### Summary of minimum optical phonon frequency, elastic constant C11, density and shear modulus for crystals of space group R-3m that contain oxygen

This memo collects calculated minimum optical phonon frequency, elastic constant C11, density and shear modulus for 14 crystals of space group R-3m that contain oxygen. The calculations were run with SevenNet-0 in SevenNet 0.13.0.

```
crystal     min. optical phonon at Γ (cm⁻¹)  C11 (GPa)  density (g/cm³)  shear modulus (GPa)
Rb2PbSeSO6                            25.81         54              4.6                 9.47
Na2Sn2O3                            -154.35         74              4.2                15.51
Au2ClO3                               49.18         75              8.2                10.00
Eu2SeO                                62.56         86              7.4                21.15
Cu3AgO2                               77.08         94              6.5                11.28
MgHgO2                               112.27        136              7.7                24.84
Al2Tl2SO3                           -151.24        143              5.6                23.21
CaZr4O8                               37.31        154              4.4                28.30
ZnCd4O5                               51.46        189              7.6                37.30
MgGeO2                              -168.31        213              4.8                41.66
Mg2Sc3GaO8                           116.08        240              3.8                65.06
Mg2ZnCdO4                             81.72        245              5.6                58.26
Mg4ZnO5                              100.86        264              4.1                80.74
HfVO4                                115.68        362              8.1                82.38
```

Of the crystals in the table, HfVO4 has the highest shear modulus, at 82.38 GPa, and Rb2PbSeSO6 has the lowest, at 9.47 GPa. The elastic constant C11 and the shear modulus mostly move in the same direction. A crystal with a higher elastic constant C11 usually also has a higher shear modulus.

Comparing Au2ClO3 with Na2Sn2O3 shows an exception. The elastic constant C11 of Au2ClO3 is higher (75 GPa against 74 GPa), while its shear modulus is lower (10.00 GPa against 15.51 GPa). The 3 crystals that contain zinc have a mean shear modulus of 58.77 GPa. For the others, the mean is 30.26 GPa. In the phonon table, a negative frequency stands for an imaginary frequency. Where one appears, the structure is not stable in this form.